**Crystals that contain nitrogen: densities of states at the Fermi level**

The table lists the densities of states at the Fermi level of 14 crystals that contain nitrogen, calculated with LDA in FLEUR MaX-R8.1. The geometries used here had been relaxed with PBEsol. The mean atomic mass is not a calculated result but follows from the formula.

```
crystal	structure	mean atomic mass (u)	DOS at the Fermi level (states/eV per atom)
TaWCN	Cm	97.70	0.101
TaN	WC type	97.48	0.034
HfMoN	Pmn2_1	96.15	0.532
HfTiN	Pmn2_1	80.12	0.477
TaMoCN	Cm	75.73	0.141
TaNbCN	Cm	74.97	0.512
HfNb3N4	Imm2	64.15	0.416
MoN	WC type	54.98	0.525
NbN	WC type	53.46	0.118
ZrNbCN	P4/mmm	52.54	0.351
Zr2CN	P4/mmm	52.12	0.245
Nb3VN4	Imm2	48.21	0.139
Ga2PN	P3m1	46.11	0.109
VN	WC type	32.47	0.148
```

The mean atomic mass and the density of states at the Fermi level vary here without a clear connection. The 3 crystals that contain hafnium have a mean density of states at the Fermi level of 0.475 states/eV per atom. The others average 0.220 states/eV per atom.